We consider 8 sheets that contain selenium. Their electron affinity, band gap and ionisation energy were calculated with GPAW at the r2SCAN level and are listed below. The calculations use structures that had previously been relaxed with PBE.

```
crystal,electron affinity (eV),band gap (eV),ionisation energy (eV)
Hf3SeS5,5.068,1.405,6.47
HfPtSe4,4.681,1.125,5.81
Sn2Se3S,5.296,1.080,6.38
InGeBiSe4,4.986,0.930,5.92
Zr2Se3S,5.167,0.914,6.08
ZrSe2,5.154,0.823,5.98
PtPbSe4,5.445,0.190,5.63
HfTiSe4,5.402,0.162,5.56
```

A tendency can be seen in the table: a larger band gap mostly comes with a smaller electron affinity. Sn2Se3S and ZrSe2 form an exception: with band gap values of 1.080 eV and 0.823 eV, the electron affinity of Sn2Se3S (5.296 eV) is larger than that of ZrSe2 (5.154 eV). Of the crystals listed, PtPbSe4 has the largest electron affinity, 5.445 eV, and HfPtSe4 the smallest, 4.681 eV.